This table covers 7 films that contain gallium. Its columns hold the electron affinity and band gap, which we obtain from r2SCAN calculations in VASP. The calculations start from crystal structures that PBE has already relaxed.

\begin{tabular}{lrrrr}
\hline
crystal & crystal structure & film & electron affinity (eV) & band gap (eV) \\
\hline
Ga3In2P5(010) & Cm & 8.0 Å & 3.958 & 1.59 \\
Al5GaSb6(010) & Cm & 13.2 Å & 4.055 & 0.95 \\
Ga5Sb2As2P(100) & Imm2 & 8.3 Å & 3.871 & 1.20 \\
AlGaInP3(11-20) & P3m1 & 8.0 Å & 4.021 & 1.70 \\
Ga5As4P(11-20) & R3m & 6.0 Å & 4.723 & 0.60 \\
GaIn3Sb4(010) & Cm & 6.9 Å & 4.378 & 0.44 \\
Ga2In3P5(100) & I-4m2 & 6.1 Å & 4.659 & 0.72 \\
\hline
\end{tabular}

The electron affinity and the band gap mostly move in opposite directions in this table. The tendency fails for AlGaInP3(11-20) against Ga5Sb2As2P(100): the electron affinity of AlGaInP3(11-20) is larger (4.021 eV versus 3.871 eV), and still its band gap is larger (1.70 eV versus 1.20 eV). Of all entries, Ga5As4P(11-20) shows the largest electron affinity (4.723 eV), while Ga5Sb2As2P(100) shows the smallest electron affinity (3.871 eV). The electron affinity hardly separates Al5GaSb6(010) (4.055 eV) from AlGaInP3(11-20) (4.021 eV), but the band gap does, with 0.95 eV against 1.70 eV.